Calculated density and volume per atom are given for 17 crystals that contain germanium. The calculations used MACE-MPA-0 and were run in MACE 0.3.16. Unlike the other columns, the mean atomic mass is obtained from the formula and not computed.

```
crystal            density (g/cm³)  volume per atom (Å³)  mean atomic mass (u)
InGe2SbTe5 (Cm)               5.77                 32.63                113.32
Ge3Sn5 (P-43m)                5.54                 30.43                101.43
Ge3SnPb3C (Amm2)              7.29                 27.62                121.28
BaPtGe (P-6m2)                8.22                 27.26                135.01
Si3Ge5Pb2 (I-4m2)             5.67                 25.25                 86.18
SiGe4Sn (P3m1)                4.90                 24.71                 72.89
ZnGeCl6 (R-3)                 3.10                 23.46                 43.84
Zr4NiPt3Ge4 (R3m)             9.37                 19.19                108.28
Ta6GaGe (Pm-3)               15.30                 16.66                153.51
Ru2SiGe (Pmn2_1)              8.73                 14.39                 75.71
NiIrSiGe (Pmn2_1)            10.31                 14.16                 87.91
CdGeN2 (R3m)                  6.27                 14.10                 53.26
Sc2GeSnO6 (R3)                4.88                 12.83                 37.72
SiGePb2O8 (Pm)                7.63                 11.66                 53.59
MgCdSiGeO6 (R3)               5.34                 10.36                 33.34
TiGeO4 (Pmmm)                 4.99                 10.23                 30.75
GeO2 (Pbca)                   5.73                 10.10                 34.88
```

There is a tendency for the mean atomic mass to be higher in crystals whose density is higher, with some exceptions. The tendency does not hold for Ru2SiGe compared with InGe2SbTe5. With a higher density (8.73 g/cm³, against 5.77 g/cm³ for InGe2SbTe5), Ru2SiGe has a lower mean atomic mass, 75.71 u against 113.32 u. Density is mean atomic mass over volume per atom. The mean atomic mass of InGe2SbTe5 is higher than that of Ru2SiGe, but the volume per atom is larger, 32.63 Å³ against 14.39 Å³, and this makes InGe2SbTe5 the less dense crystal. A similar density does not imply a similar mean atomic mass: Si3Ge5Pb2 and GeO2 have densities of 5.67 g/cm³ and 5.73 g/cm³, but mean atomic masses of 86.18 u and 34.88 u.